Using the unnamed code with r2SCAN+SOC, we calculated the density and mean nearest-neighbour distance of 7 crystals that contain nitrogen. The table summarises these values. Unlike the other columns, the mean atomic mass needs no calculation of the crystal. The formula fixes it.

```
crystal	structure	density (g/cm³)	mean nearest-neighbour distance (Å)	mean atomic mass (u)
Hf2CN	Pmmn	13.22	2.267	96
Ta2Nb2CN	P3m1	11.57	2.179	96
TaVN2	P-6	10.33	1.980	65
InN	zinc blende	6.85	2.164	64
NbN	WC type	8.17	2.230	53
ZrNb3N4	I4/mmm	8.00	2.219	53
Ga3BP3N	Cm	4.29	1.993	41
```

Crystals with a higher density mostly have a higher mean atomic mass as well, although this is a tendency rather than a strict rule. Compare NbN with InN. Although the density of NbN (8.17 g/cm³) is higher than that of InN (6.85 g/cm³), the mean atomic mass of NbN (53 u) is lower than that of InN (64 u). The lower density of InN comes entirely from the space its atoms occupy. Its volume per atom is 15.6 Å³, whereas for NbN it is 10.9 Å³, and this difference is large enough to offset the heavier atoms of InN. For the density, the two extremes are Hf2CN, at 13.22 g/cm³, and Ga3BP3N, at 4.29 g/cm³.